## Mean nearest-neighbour distance and work function calculated for sheets that contain copper

PBE calculations with VASP were performed for 7 sheets that contain copper, and the resulting mean nearest-neighbour distance and work function are given in the table.

```
crystal    mean nearest-neighbour distance (Å)  work function (eV)
Cu2WBr6                                 2.3991                 4.8
CuO                                     1.9508                 5.0
MgCuO2                                  2.0382                 5.2
CuSe                                    2.4477                 5.7
CuS                                     2.3019                 5.8
Sr2CuI2O2                               2.5885                 6.1
CdCuBr4                                 2.6006                 6.4
```

The work functions range from 4.8 eV for Cu2WBr6 to 6.4 eV for CdCuBr4. A broad positive correlation between mean nearest-neighbour distance and work function is observed, with a larger mean nearest-neighbour distance mostly going together with a larger work function. One counterexample is found in Cu2WBr6, whose mean nearest-neighbour distance is larger than that of MgCuO2 (2.3991 Å against 2.0382 Å) while its work function is smaller (4.8 eV against 5.2 eV).